Computed lattice parameter a and shear modulus for crystals of space group I2_12_12_1

For 12 crystals of space group I2_12_12_1, the lattice parameter a and shear modulus were calculated with SevenNet-l3i5 using SevenNet 0.13.0 and are given below.

```
crystal     a (Å)  shear modulus (GPa)
SiGeSnN4     6.80                77.53
MgZnSiO4     6.57                44.04
CdSiSbAs     6.11                15.13
LiInSeS      5.85                15.43
SiTeS        5.80                12.09
ZnSnAsP      5.77                24.58
ZnGeSbP      5.74                20.51
AlGaAsP      5.62                34.97
V2CoNiSiGe   5.47                39.12
SbNO         5.32                11.31
GaInAsN      5.24                25.79
AsNO         4.88                25.42
```

Among these crystals, the lattice parameter a is largest for SiGeSnN4, at 6.80 Å, and smallest for AsNO, at 4.88 Å. In this table, the shear modulus and the lattice parameter a show no clear relation. The 5 crystals that contain silicon have a mean lattice parameter a of 6.15 Å. For the others, the mean is 5.49 Å.